Listed here are the mean nearest-neighbour distance, electron affinity and ionisation energy of 15 films with (010) faces. All values were obtained from PBEsol calculations run in VASP 6.6.1.

| crystal | crystal structure | film | mean nearest-neighbour distance (Å) | electron affinity (eV) | ionisation energy (eV) |
|---|---|---|---|---|---|
| ScAl2InN4(010) | – | 12 Å, Sc at the surface | 1.947 | 2.32 | 3.61 |
| CsRbCu2O4(010) | Amm2 | 12.7 Å | 2.065 | 3.28 | 3.63 |
| Sc2AlN3(010) | C2/c | 9.3 Å | 2.032 | 3.31 | 4.06 |
| Cu2SiSeS2(010) | Imm2 | 16.5 Å | 2.186 | 4.23 | 4.58 |
| Bi2Sb2Te3Se3(010) | C2/m | 8.4 Å | 2.722 | 4.14 | 4.78 |
| Ga3AsP2(010) | Imm2 | 5.8 Å | 2.360 | 5.02 | 5.12 |
| Al2GaInN4(010) | Cm | 4.8 Å | 1.875 | 4.29 | 5.33 |
| OsP2(010) | Pnnm | 17.7 Å | 2.258 | 4.93 | 5.49 |
| Al3AsP2(010) | Imm2 | 11.8 Å | 2.361 | 4.54 | 5.50 |
| BaAg2SnS4(010) | I222 | 7.1 Å | 2.479 | 4.02 | 5.64 |
| CdGeSnO4(010) | – | 10 Å, Ge at the surface | 2.071 | 4.57 | 6.02 |
| Au2O3(010) | Fdd2 | 12.8 Å | 1.971 | 6.32 | 6.54 |
| HfWN2O2(010) | Pc | 15.1 Å | 1.921 | 4.99 | 6.60 |
| NbVO5(010) | Cm | 3.7 Å | 1.748 | 4.64 | 6.85 |
| LiInF4(010) | Pbcn | 17.6 Å | 1.973 | 6.15 | 9.32 |

Where a crystal has a higher ionisation energy than another, its electron affinity is in most cases larger as well. A counterexample is given by BaAg2SnS4(010) and Ga3AsP2(010). Although BaAg2SnS4(010) has the higher ionisation energy (5.64 eV against 5.12 eV), a smaller electron affinity is obtained for it (4.02 eV against 5.02 eV).